Calculated density, elastic constant C12, minimum optical phonon frequency and mean nearest-neighbour distance for crystals that contain phosphorus

For this exercise we calculated the density, elastic constant C12, minimum optical phonon frequency and mean nearest-neighbour distance of 12 crystals that contain phosphorus with PET-MAD-S 1.6, using UPET, and collected the results in the table.

| crystal | density (g/cm³) | C12 (GPa) | min. optical phonon at Γ (cm⁻¹) | mean nearest-neighbour distance (Å) |
|---|---|---|---|---|
| Lu4As3P (Pm-3m) | 8.90 | 28.5 | 84.00 | 2.814 |
| V3WP4 (P-3m1) | 7.06 | 92.5 | 110.48 | 2.393 |
| La4SbP3 (Pm-3m) | 5.45 | 13.2 | 67.48 | 3.084 |
| V4P (Pm-3m) | 4.97 | 101.3 | −58.42 | 2.318 |
| BaCaGa4P4 (P-3m1) | 4.32 | 31.4 | 56.61 | 2.563 |
| Y3GaP4 (Pm-3m) | 4.31 | 28.5 | −116.71 | 2.809 |
| Al2In3P5 (R3m) | 3.90 | 47.6 | 42.74 | 2.438 |
| B4P3N (R3m) | 3.03 | 142.7 | 181.66 | 1.818 |
| AlB4P5 (R3m) | 2.85 | 51.1 | 99.70 | 2.000 |
| Al7P3N4 (R3m) | 2.84 | 65.6 | 63.43 | 2.021 |
| Si3P4 (P31c) | 2.39 | 45.0 | 62.26 | 2.233 |
| Na6PN (P-6m2) | 1.93 | 40.0 | 54.22 | 2.626 |

In most cases, the crystal with the larger mean nearest-neighbour distance has the lower elastic constant C12. V4P and AlB4P5 go against this. The mean nearest-neighbour distance is larger for V4P (2.318 Å) than for AlB4P5 (2.000 Å), whereas the elastic constant C12 of V4P, 101.3 GPa, is higher than that of AlB4P5, 51.1 GPa. One more exception: the mean nearest-neighbour distance is larger for V3WP4 (2.393 Å) than for Si3P4 (2.233 Å), but the elastic constant C12 of V3WP4, 92.5 GPa, is higher than the 45.0 GPa found for Si3P4. Among the crystals that contain nitrogen, 3 in number, the elastic constant C12 averages 82.8 GPa. The other crystals average 48.8 GPa. Of the crystals in the table, B4P3N has the highest elastic constant C12, 142.7 GPa, and La4SbP3 has the lowest, 13.2 GPa. The phonon frequencies listed here include negative numbers. These should be read as imaginary frequencies, which mean that this form of the structure is not stable.